### Crystals that contain ruthenium: densities of states near the Fermi level

The table below lists the densities of states near the Fermi level of 12 crystals that contain ruthenium, calculated with optB88-vdW in SIESTA. The crystal structures were relaxed beforehand with another method, PBE. You can get the mean atomic mass from the formula alone, without any calculation of the crystal.

| crystal | structure | DOS within 0.2 eV of the Fermi level (states/eV per atom) | mean atomic mass (u) |
|---|---|---|---|
| Sr2TiRuO6 | I4/m | 0.331 | 42 |
| RuOs | Cmmm | 1.523 | 146 |
| Al2RuB6 | R-3m | 0.451 | 24 |
| NiRu | Cmmm | 1.831 | 80 |
| Ba2TaRuO6 | Fm-3m | 0.372 | 65 |
| Ba2ZrRuO6 | Fm-3m | 0.277 | 56 |
| Zr2Ni2IrRuSi4 | C222 | 0.520 | 71 |
| FeRu | Cmmm | 1.323 | 78 |
| Sr2NbRuO6 | I4/m | 0.364 | 47 |
| Sc2CoRuO6 | C2/m | 0.425 | 35 |
| AlGaCoRu | P4mm | 0.595 | 64 |
| Zr2Ni2PtRuSi4 | C222 | 0.496 | 71 |

Among these crystals, Ba2ZrRuO6 has the lowest density of states near the Fermi level (0.277 states/eV per atom) and NiRu the highest (1.831 states/eV per atom). Where the density of states near the Fermi level is higher, the mean atomic mass is usually higher too. Not every pair follows this. For Al2RuB6 and Ba2ZrRuO6 the density of states near the Fermi level is 0.451 states/eV per atom and 0.277 states/eV per atom, and the mean atomic mass is 24 u and 56 u, so Al2RuB6 has the higher density of states near the Fermi level but the lower mean atomic mass. Mean density of states near the Fermi level: 0.354 states/eV per atom for the 5 crystals that contain oxygen, 0.963 states/eV per atom for all others.